Crystals of three elements: band gaps

For 7 crystals of three elements, the band gaps were calculated at the HISS+SOC level using the unnamed plane-wave code. The results are collected in the following table. The geometries used here come from an earlier relaxation with rVV10. The mean atomic mass follows from the formula alone and is not computed.

```
crystal,structure,band gap (eV),mean atomic mass (u)
H3CCl,P2_1/c,7.68,10
Ga4TeSe3,Pm,1.32,80
Sc2Te2Se,R-3m,0.87,85
Ga2TeSe,Pm,1.16,87
Ga4Te3Se,Pm,0.88,93
Ga2Te2Se,R-3m,0.00,95
GePbSe2,R3m,0.61,109
```

The band gap ranges from 0.00 eV for Ga2Te2Se to 7.68 eV for H3CCl. A larger band gap mostly goes with a lower mean atomic mass in this table.

An exception: Ga2TeSe has a larger band gap than Sc2Te2Se (1.16 eV and 0.87 eV), but the mean atomic mass of Ga2TeSe, 87 u, is higher than that of Sc2Te2Se, 85 u. The 4 crystals that contain gallium have a mean band gap of 0.84 eV. The others have a mean of 3.05 eV.